### Table of electron affinity and ionisation energy for films with (110) faces

This table covers 12 films with (110) faces. For each, it gives the electron affinity and ionisation energy. We calculated them with revTPSS in VASP. All structures were first relaxed with PBEsol. The calculations here used those structures.

```
crystal	crystal structure	film	electron affinity (eV)	ionisation energy (eV)
Hg5Te3S2(110)	–	12 Å, S at the surface	5.02	5.161
In2TeS(110)	Pmn2_1	7.8 Å	4.58	5.448
InAgS2(110)	I-42d	8.2 Å	4.46	5.816
GaAs(110)	zinc blende	10.0 Å	4.23	4.939
LiInSe2(110)	I-42d	8.4 Å	3.99	6.090
SiGeO4(110)	C222_1	5.0 Å	3.94	8.488
Si(110)	diamond	15.4 Å, H-capped	3.89	4.724
NbP(110)	I4_1md	8.2 Å	3.88	3.914
InAlN2(110)	P4/mmm	6.6 Å	3.30	3.576
BaSrTe2(110)	–	10 Å, Sr at the surface	2.66	4.351
CsKSe(110)	half-Heusler	8.5 Å	1.46	3.357
NaSi2N3(110)	Cmc2_1	4.8 Å	1.26	4.197
```

The electron affinity tends to follow the ionisation energy. When the ionisation energy is higher, the electron affinity is mostly larger. An exception is SiGeO4(110). Its ionisation energy of 8.488 eV is higher than the 5.161 eV of Hg5Te3S2(110). Its electron affinity of 3.94 eV is smaller than the 5.02 eV of Hg5Te3S2(110). LiInSe2(110) and In2TeS(110) are another exception. LiInSe2(110) has the higher ionisation energy, with 6.090 eV against 5.448 eV. Yet its electron affinity is smaller than that of In2TeS(110), with 3.99 eV against 4.58 eV.